**Table of volume per atom and density for crystals with the spinel structure that contain oxygen**

This table holds volume per atom and density for 15 crystals with the spinel structure that contain oxygen. The values come from MACE-MPA-0 calculations run in MACE. Unlike the other columns, the mean atomic mass comes from the formula and was not calculated.

```
crystal  mean atomic mass (u)  volume per atom (Å³)  density (g/cm³)
CoRh2O4                 46.96                  11.4              6.8
HfFe2O4                 50.60                  12.6              6.7
Zn2SnO4                 44.78                  12.0              6.2
GeNi2O4                 36.29                  10.4              5.8
CdFe2O4                 41.16                  12.4              5.5
Cr2CuO4                 33.08                  10.6              5.2
ZnCr2O4                 33.34                  10.8              5.1
AlNi2O4                 29.77                   9.9              5.0
AlCo2O4                 29.83                  10.1              4.9
AlFe2O4                 28.95                  10.7              4.5
Al2CoO4                 25.27                   9.8              4.3
FeAl2O4                 24.83                  10.1              4.1
CaCr2O4                 29.72                  12.2              4.0
MgTi2O4                 26.29                  11.1              3.9
Mg2SiO4                 20.10                   9.8              3.4
```

There is a tendency for the mean atomic mass to be higher in crystals whose volume per atom is larger. Compare CaCr2O4 with GeNi2O4. With 12.2 Å³, CaCr2O4 has a larger volume per atom than GeNi2O4 (10.4 Å³), and still its mean atomic mass of 29.72 u is lower than that of GeNi2O4, which is 36.29 u. A mean volume per atom of 10.1 Å³ holds for the 5 crystals that contain aluminium, compared with 11.3 Å³ for the others.